Table: minimum optical phonon frequency and formation energy of crystals that contain hydrogen

Below are 13 crystals that contain hydrogen. For each one, the table gives minimum optical phonon frequency and formation energy. The values come from r2SCAN calculations in VASP 6.6.1.

| crystal | min. optical phonon at Γ (cm⁻¹) | formation energy (eV/atom) |
|---|---|---|
| HfTeH2O6 (R-3) | -1430 | -1.6917 |
| In2H2C (I-4m2) | -217 | 0.6455 |
| La2H2C (I-4m2) | -149 | -0.2611 |
| ScH2F (P4/mmm) | -125 | -1.5959 |
| InH2F (P4/mmm) | 83 | -0.7307 |
| ThNi2H2 (P6/mmm) | 118 | -0.4006 |
| CaH2 (Pnma) | 121 | -0.6688 |
| SrGaSiH (P3m1) | 127 | -0.5115 |
| ZrH (P4_2/mmc) | 150 | -0.4959 |
| CaMgFeH6 (F-43m) | 163 | -0.4364 |
| MgAlHC (P4/mmm) | 199 | 0.0413 |
| BaH2 (fluorite) | 537 | -0.5974 |
| LaH2 (fluorite) | 804 | -0.7489 |

The formation energy ranges from -1.6917 eV/atom for HfTeH2O6 to 0.6455 eV/atom for In2H2C. Minimum optical phonon frequency does not tell us much about formation energy here. There is no clear pattern. Split the table in two. The 3 crystals that contain carbon have a mean formation energy of 0.1419 eV/atom. The rest have a mean of -0.7878 eV/atom.

The table lists phonon frequencies. Negative numbers here mark imaginary frequencies. These show that the structure is unstable in this form.